The table below lists the density of states near the Fermi level, distance to the site's neighbours and substitution energy of 8 indium-doped crystals. All values were calculated with PBE using VASP 6.6.1.

```
crystal,crystal structure,defect,DOS within 0.4 eV of the Fermi level (states/eV per atom),mean distance to neighbours (Å),substitution energy (eV)
SiPb,wurtzite,"In-doped, cell of 36 atoms",0.143,2.6343,-0.3
Si4Ge5Sn2C,Cm,"In-doped, cell of 24 atoms",0.153,2.2574,0.1
CaBe2Ge2,P4/nmm,"In-doped, cell of 30 atoms",0.162,2.5251,0.7
Si4Ge3C,P-43m,"In-doped, cell of 32 atoms",0.172,2.2995,0.7
Al5W,P6_322,"In-doped, cell of 36 atoms",0.194,2.8577,1.3
AlGa,Aem2,"In-doped, cell of 32 atoms",0.217,2.8641,0.3
ZnPd,P4/mmm,"In-doped, cell of 32 atoms",0.286,2.8215,1.8
GaPt6Sn,P4/mmm,"In-doped, cell of 32 atoms",0.505,2.8642,0.1
```

At one end of the range lies In-doped GaPt6Sn, with a distance to the site's neighbours of 2.8642 Å, and at the other end lies In-doped Si4Ge5Sn2C, with a distance to the site's neighbours of 2.2574 Å. The distance to the site's neighbours and the density of states near the Fermi level are broadly related in the same sense, a larger distance to the site's neighbours usually going with a higher density of states near the Fermi level. The tendency does not hold for In-doped SiPb and In-doped Si4Ge3C. Here In-doped SiPb has the larger distance to the site's neighbours (2.6343 Å, against 2.2995 Å for In-doped Si4Ge3C), but its density of states near the Fermi level, 0.143 states/eV per atom, is lower than the 0.172 states/eV per atom found for In-doped Si4Ge3C. The crystals In-doped AlGa and In-doped GaPt6Sn have nearly the same distance to the site's neighbours (2.8641 Å and 2.8642 Å), yet their densities of states near the Fermi level differ clearly (0.217 states/eV per atom and 0.505 states/eV per atom).

All defects are taken to be neutral. Their energies are given for atoms exchanged with the pure elements.